Point defects in crystals that contain zirconium: gap between filled and empty levels and defect formation energy

For 12 point defects in crystals that contain zirconium I computed the gap between filled and empty levels and defect formation energy using PBE+D3(BJ) as implemented in VASP. The values are collected below.

| crystal | crystal structure | defect | gap between filled and empty levels (eV) | defect formation energy (eV) |
|---|---|---|---|---|
| ZrSe2 | CdI2 type | Zr vacancy, cell of 26 atoms | 0.43 | 5.729 |
| ZrHfSe3S | P3m1 | Se-on-S antisite, +0.75% biaxial strain in the (0001) plane, cell of 24 atoms | 0.19 | 0.488 |
| ZrHf3Se3S5 | Cm | Zr-on-Hf antisite (next to 5 S and 1 Se), cell of 24 atoms | 0.39 | 0.073 |
| ZrSn2Se2S4 | P3m1 | Sn interstitial, cell of 37 atoms | 0.00 | 0.525 |
| ZrHfSe4 | P-3m1 | H interstitial, cell of 25 atoms | 0.00 | 0.853 |
| ZrSnSe2S2 | Pm | Sn-on-Se antisite (next to 2 Sn and 1 Zr), cell of 24 atoms | 0.00 | 0.554 |
| ZrHfSeS3 | P3m1 | O interstitial, cell of 25 atoms | 0.44 | -1.294 |
| ZrSnSeS3 | P3m1 | Zr-on-Sn antisite, cell of 24 atoms | 0.04 | -2.713 |
| Zr2TiSnN4Cl4 | Fmm2 | Zr interstitial, cell of 37 atoms | 0.63 | -1.513 |
| Zr3HfSe7S | P3m1 | Se interstitial, cell of 37 atoms | 0.14 | 1.379 |
| ZrHf3Se8 | P-3m1 | Se vacancy (site 2 of 4), cell of 35 atoms | 0.00 | 3.631 |
| ZrTiS4 | P-3m1 | Zr interstitial, +1% biaxial strain in the (0001) plane, cell of 25 atoms | 0.00 | -3.036 |

In this set the defect formation energy does not follow the gap between filled and empty levels in any clear way. All defects here are neutral. Their energies refer to exchanging atoms with the pure elements.